Calculations with LDA in the unnamed code gave minimum optical phonon frequency and formation energy for 8 crystals that contain iron, as tabulated below.

| crystal | structure | min. optical phonon at Γ (cm⁻¹) | formation energy (eV/atom) |
|---|---|---|---|
| FeCo2Ni | P4/mmm | 203.88 | -0.0108 |
| AlFe7 | I4/mmm | 190.43 | -0.1099 |
| Al3Fe5 | Cmmm | 148.59 | -0.3411 |
| FeRuSe4 | P2/m | 138.44 | -0.4919 |
| FeCo2Pt | C2/m | 115.94 | -0.0029 |
| Mn2FeNi | P4/mmm | -68.19 | -0.0221 |
| La2MnFeO6 | Fm-3m | -125.02 | -2.8383 |
| Ti2Fe4SnC | P4/mmm | -290.94 | 0.0745 |

Minimum optical phonon frequency is highest for FeCo2Ni (203.88 cm⁻¹) and lowest for Ti2Fe4SnC (-290.94 cm⁻¹). Across these crystals, formation energy and minimum optical phonon frequency vary without a clear connection.

A negative value in the phonon column marks an imaginary frequency. This means the structure does not hold in this form.